# Ionisation energy, electron affinity and minimum direct gap across a set of films that contain oxygen

The table covers 16 films that contain oxygen. For each one it lists the ionisation energy, electron affinity and minimum direct gap, as calculated in GPAW with PBE. Before these calculations, the structures had been relaxed with PBEsol, which is not the method used for the values here.

| crystal | crystal structure | film | ionisation energy (eV) | electron affinity (eV) | minimum direct gap (eV) |
|---|---|---|---|---|---|
| MgO(110) | rock salt | 13.4 Å | 4.628 | 2.45 | 2.2 |
| MgBeO2(11-20) | P3m1 | 7.5 Å | 5.299 | 1.87 | 3.5 |
| ZnO(100) | P4_2/mnm | 5.5 Å | 5.358 | 3.95 | 1.4 |
| Nb2O5(010) | Pmmn | 19.3 Å | 5.753 | 4.63 | 1.8 |
| Ta3In3Se4O8(001) | – | 8 Å, Se at the surface | 5.840 | 5.44 | 0.9 |
| Li2GeO3(110) | Cmc2_1 | 9.5 Å | 5.970 | 2.40 | 3.6 |
| Si3SeO5(110) | – | 11 Å, Se at the surface | 6.152 | 3.41 | 2.8 |
| ScAlO3(11-20) | R3m | 11.2 Å | 6.368 | 2.57 | 3.8 |
| TiZnO3(0001) | R-3 | 9.2 Å | 6.418 | 3.21 | 3.3 |
| Si5Se2O8(0001) | – | 9 Å, Se at the surface | 6.445 | 4.01 | 2.4 |
| SiGeN2O(010) | Cc | 11.3 Å | 6.593 | 4.08 | 2.6 |
| Al2O3(0001) | R-3c | 6.5 Å | 6.962 | 1.87 | 5.1 |
| ZrTiO4(110) | Pmc2_1 | 3.6 Å | 7.262 | 3.63 | 3.6 |
| Cd2As2O7(110) | C2/m | 5.5 Å | 7.296 | 5.31 | 2.1 |
| CdSO4(100) | Pmn2_1 | 6.5 Å | 7.470 | 4.47 | 3.4 |
| SiO2(110) | – | 11 Å, O at the surface | 7.885 | 3.60 | 4.3 |

- In most cases, going to a crystal with a larger electron affinity brings a smaller minimum direct gap.
- The tendency does not hold everywhere. Take ZrTiO4(110) and MgO(110): ZrTiO4(110) has the larger electron affinity, 3.63 eV against 2.45 eV, but its minimum direct gap of 3.6 eV is larger than the 2.2 eV of MgO(110).
- SiO2(110) and MgBeO2(11-20) form another exception. SiO2(110) has the larger electron affinity (3.60 eV against 1.87 eV), yet its minimum direct gap is larger, with 4.3 eV compared with 3.5 eV for MgBeO2(11-20).
- The 3 crystals that contain selenium have a mean minimum direct gap of 2.0 eV. For the others the mean is 3.1 eV.
- Of all the crystals listed, Al2O3(0001) has the largest minimum direct gap (5.1 eV) and Ta3In3Se4O8(001) the smallest (0.9 eV).